Calculated minimum optical phonon frequency, mean nearest-neighbour distance, longitudinal speed of sound and bulk modulus for crystals with the cubic perovskite structure

Below you will find 13 crystals with the cubic perovskite structure. Their minimum optical phonon frequency, mean nearest-neighbour distance, longitudinal speed of sound and bulk modulus were calculated with PBEsol, and Quantum ESPRESSO was the program used.

```
crystal	min. optical phonon at Γ (cm⁻¹)	mean nearest-neighbour distance (Å)	longitudinal speed of sound (km/s)	bulk modulus (GPa)
CsBaH3	-266.7	2.77	3.0	17.08
CsSrH3	64.6	2.60	3.5	20.94
CsCaH3	113.8	2.46	4.1	25.26
CsCdH3	83.6	2.29	3.7	40.22
RbCaF3	52.7	2.40	5.1	53.01
KCaF3	-48.5	2.38	5.8	53.05
CaTlF3	-56.5	2.39	4.0	57.31
RbZnF3	116.7	2.22	5.1	79.29
NaZnF3	-82.8	2.16	5.7	81.82
LiZnF3	-231.6	2.15	5.9	83.57
SrTaO3	84.1	2.18	6.2	198.04
BaWO3	125.1	2.18	6.1	209.78
AgWO3	78.8	2.11	5.8	243.29
```

Next, compare mean nearest-neighbour distance and bulk modulus. In this table, a larger mean nearest-neighbour distance usually goes along with a lower bulk modulus. Not every pair follows it. Compare CaTlF3 and CsCdH3: the mean nearest-neighbour distance of CaTlF3 is 2.39 Å, that of CsCdH3 is 2.29 Å, but for the bulk modulus we find 57.31 GPa for CaTlF3 and 40.22 GPa for CsCdH3, so the bulk modulus of CaTlF3 is higher. A second exception appears when we compare BaWO3 with LiZnF3. Of the two, BaWO3 has the larger mean nearest-neighbour distance (2.18 Å against 2.15 Å), yet its bulk modulus is higher than that of LiZnF3 (209.78 GPa against 83.57 GPa). Among these crystals, AgWO3 has the highest bulk modulus (243.29 GPa). The lowest value, 17.08 GPa, is found for CsBaH3. Some phonon frequencies in a table like this one can be negative. By convention these stand for imaginary frequencies, which show that the structure is not stable in this form.